Using r2SCAN in the unnamed code, the shear modulus, effective hole mass, volume per atom and density were calculated for 10 crystals that contain gold, and the results are tabulated below.

```
crystal         structure  shear modulus (GPa)  hole mass (mₑ)  volume per atom (Å³)  density (g/cm³)
Au2BrCl            I4_1md                  2.2           0.530                 27.56             7.67
NbAu3Se2S2           Cmm2                 18.5           0.469                 26.76             7.03
Sc4Au4Ge3Sn         P-43m                 47.3           0.242                 20.79             8.68
ScAuGe       half-Heusler                 45.9           0.222                 20.19             8.62
Tl2CuAuO2            C2/m                  5.0           1.060                 21.90             8.86
Y2Au2SO3               Pm                 18.6           1.087                 18.24             7.42
AlGaAu2O4            R-3m                 68.0           0.406                 11.58             9.95
Cs2CuAuO2            C2/m                  6.4           0.582                 28.16             5.49
NbAu3Se4            P-43m                 17.3           0.431                 27.85             7.45
ScAuO2               R-3m                 44.3           0.405                 13.80             8.24
```

The shear modulus and the volume per atom broadly run in opposite directions: crystals with a higher shear modulus generally have a smaller volume per atom. For Sc4Au4Ge3Sn and Y2Au2SO3 the order is different: Sc4Au4Ge3Sn has the higher shear modulus (47.3 GPa versus 18.6 GPa), while its volume per atom (20.79 Å³) is larger than that of Y2Au2SO3 (18.24 Å³).